Calculated values of band gaps for crystals of space group F-43m that contain tin

Calculations with r2SCAN, performed in GPAW, yield the band gaps of the 13 crystals of space group F-43m that contain tin listed below. The structures used here are those obtained earlier by relaxation with PBEsol. No calculation enters the mean atomic mass, which is given by the formula of each crystal.

```
crystal     band gap (eV)  mean atomic mass (u)
Mg4SiSnO8             4.0                  26.6
SnSiO4                3.8                  35.1
LaTiAlSnO6            2.2                  42.8
Ga4CdSnO8             0.8                  45.6
KBaNbSnO6             3.8                  48.4
CsKSnCl6              3.1                  55.9
CsRbSnCl6             3.1                  61.1
LiMgPdSn              0.0                  64.1
CsTlSnCl6             3.0                  74.3
MgCuPdSn              0.0                  78.2
MgAgPdSn              0.0                  89.3
Zn2HgSn               0.0                 112.5
CsRbSnI6              0.2                 122.1
```

A larger band gap goes, as a rule, with a lower mean atomic mass. The tendency does not hold for CsRbSnCl6 and Ga4CdSnO8. With a band gap of 3.1 eV, CsRbSnCl6 exceeds Ga4CdSnO8 (0.8 eV), but the mean atomic mass of CsRbSnCl6, 61.1 u, is higher than that of Ga4CdSnO8, 45.6 u. Of the crystals listed, 3 contain palladium. Their mean band gap is 0.0 eV, while that of the others is 2.4 eV.